Films that contain aluminium: calculated electron affinity, ionisation energy and band gap

We calculated the electron affinity, ionisation energy and band gap of 12 films that contain aluminium with LAK, using VASP, and collect the results in the table below. All calculations were performed on structures that had previously been relaxed with PBE.

```
crystal	crystal structure	film	electron affinity (eV)	ionisation energy (eV)	band gap (eV)
AlB2N3(100)	Imm2	5.5 Å	2.84	6.0	3.179
AlN(10-10)	wurtzite	13.5 Å	2.73	5.9	3.130
AlInP2(11-20)	R3m	4.1 Å	3.54	6.1	2.555
Al4InAs2P3(11-20)	R3m	4.0 Å	3.53	6.1	2.555
Al2AsP(11-20)	P3m1	9.9 Å	3.63	5.9	2.262
Al5AsP4(11-20)	R3m	7.9 Å	4.11	6.0	1.932
AlSb(110)	zinc blende	4.4 Å	3.58	5.3	1.732
Al3As2P(010)	Imm2	18.0 Å	4.16	5.8	1.633
AlGaIn2As4(010)	Cm	10.5 Å	3.92	5.3	1.389
Al5B5Sb2As8(11-20)	–	9 Å, Sb at the surface	4.16	4.9	0.768
Al3Ga3Bi2SbAs3(010)	Cm	19.2 Å	3.74	4.3	0.606
ScAl2InN4(11-20)	R-3m	6.2 Å	4.31	4.7	0.380
```

A higher ionisation energy is, for most of the crystals, accompanied by a larger band gap. For AlInP2(11-20) and AlB2N3(100) the trend is reversed: AlInP2(11-20) has the higher ionisation energy of the two (6.1 eV against 6.0 eV), while its band gap is smaller (2.555 eV against 3.179 eV). Averaged over the 3 crystals that contain antimony, the band gap is 1.035 eV, against 2.113 eV for the others. The band gap ranges from 0.380 eV for ScAl2InN4(11-20) to 3.179 eV for AlB2N3(100).